Computed ionisation energy, electron affinity and band gap of selected films that contain indium

The table lists the ionisation energy, electron affinity and band gap of 11 films that contain indium, calculated with LDA in SIESTA. Structures relaxed previously with PBE were used for these calculations.

| crystal | crystal structure | film | ionisation energy (eV) | electron affinity (eV) | band gap (eV) |
|---|---|---|---|---|---|
| InAlN2(11-20) | P3m1 | 8.3 Å | 5.5 | 4.501 | 0.964 |
| Sc2InN3(110) | I4/mmm | 6.9 Å | 4.3 | 3.188 | 1.103 |
| InGaZnO4(11-20) | R3m | 6.7 Å | 6.7 | 5.167 | 1.525 |
| GaIn5As6(010) | Cm | 13.0 Å | 5.0 | 4.542 | 0.438 |
| In5AsP4(11-20) | R3m | 6.4 Å | 5.3 | 4.673 | 0.635 |
| Al2InP2N(11-20) | P3m1 | 7.5 Å | 5.4 | 4.239 | 1.155 |
| InSb(11-20) | wurtzite | 9.4 Å | 4.9 | 3.952 | 0.923 |
| In5Sb2As3(100) | Imm2 | 9.0 Å | 4.9 | 4.170 | 0.727 |
| Sc3InN4(11-20) | R-3m | 8.1 Å | 3.8 | 3.386 | 0.424 |
| Al2InSb3(11-20) | P3m1 | 4.5 Å | 5.1 | 3.738 | 1.367 |
| GaInBAs3(11-20) | P3m1 | 3.9 Å | 5.4 | 3.914 | 1.516 |

On the whole, the ionisation energy is higher where the electron affinity is larger, although the tendency is not strict. One departure from this is found for GaIn5As6(010) compared with GaInBAs3(11-20). The electron affinity is larger for GaIn5As6(010) (4.542 eV against 3.914 eV), but the ionisation energy is lower (5.0 eV against 5.4 eV). Of the crystals listed, InGaZnO4(11-20) has the highest ionisation energy, at 6.7 eV, and Sc3InN4(11-20) the lowest, at 3.8 eV. Averaged over the 3 crystals that contain gallium, the ionisation energy is 5.7 eV. For the remaining crystals the average is 4.9 eV.